Computed values: mean nearest-neighbour distance and density of crystals that contain lead

The unnamed code was used with r2SCAN to calculate the mean nearest-neighbour distance and density of 9 crystals that contain lead. The table gives the results. The column of mean atomic mass is not output of the calculations. It is taken from the formula.

\begin{tabular}{lrrrr}
\hline
crystal & structure & mean nearest-neighbour distance (Å) & density (g/cm³) & mean atomic mass (u) \\
\hline
TiPbS3 & P4mm & 2.403 & 4.76 & 70 \\
TiPbSe3 & P4mm & 2.525 & 5.73 & 98 \\
BaPbNCl & Pmm2 & 2.614 & 5.99 & 98 \\
Pb2TeO5 & C2/m & 2.009 & 7.33 & 78 \\
PbTiO3 & P4mm & 1.982 & 7.60 & 61 \\
SnPb4TeSe4 & R3m & 3.083 & 7.69 & 139 \\
Pb2SeS & P4/nmm & 2.991 & 7.76 & 131 \\
Pb2TeSe & C2/m & 3.109 & 8.02 & 155 \\
SiPbO3 & cubic perovskite & 2.009 & 9.21 & 57 \\
\hline
\end{tabular}

Where the mean atomic mass is higher, the mean nearest-neighbour distance is mostly larger too. Pb2TeO5 and TiPbS3 break the tendency. With 78 u, the mean atomic mass of Pb2TeO5 is higher than the 70 u of TiPbS3. Its mean nearest-neighbour distance, 2.009 Å, is smaller than the 2.403 Å of TiPbS3. For Pb2TeSe, the mean nearest-neighbour distance is 3.109 Å. No other crystal here reaches that. At the other end stands PbTiO3, with 1.982 Å.